Crystals of space group R-3c that contain oxygen: minimum direct gaps

Using CP2K 2026.2 and PBE, the minimum direct gaps were calculated for 19 crystals of space group R-3c that contain oxygen. The results are tabulated below. The crystal structures used here had previously been relaxed with PBEsol. The mean atomic mass is not a calculated result but follows directly from the chemical formula.

| crystal | mean atomic mass (u) | minimum direct gap (eV) |
|---|---|---|
| Ba4HfO6 | 75 | 3.1 |
| LaLuO3 | 72 | 3.9 |
| Ba4ZrO6 | 67 | 3.1 |
| GaBiO3 | 65 | 2.6 |
| LuScO3 | 54 | 3.0 |
| LaFeO3 | 49 | 0.8 |
| Zn3AgSbO6 | 47 | 0.5 |
| LiTaO3 | 47 | 3.5 |
| AlInO3 | 38 | 2.2 |
| Ga2O3 | 37 | 2.9 |
| YAlO3 | 33 | 5.2 |
| Ca4ZrO6 | 32 | 3.6 |
| Cr2O3 | 30 | 1.8 |
| Sc2O3 | 28 | 4.3 |
| LiAsO3 | 26 | 2.5 |
| ZnCO3 | 25 | 4.6 |
| MnCO3 | 23 | 2.5 |
| LiPO3 | 17 | 4.3 |
| LiNO3 | 14 | 3.5 |

Of all entries, YAlO3 shows the largest minimum direct gap (5.2 eV). At the other end stands Zn3AgSbO6, with 0.5 eV. The mean atomic mass and the minimum direct gap appear to be unrelated for the crystals considered here. No consistent direction of the minimum direct gap is seen down the group: LiNO3 3.5 eV, LiPO3 4.3 eV, LiAsO3 2.5 eV.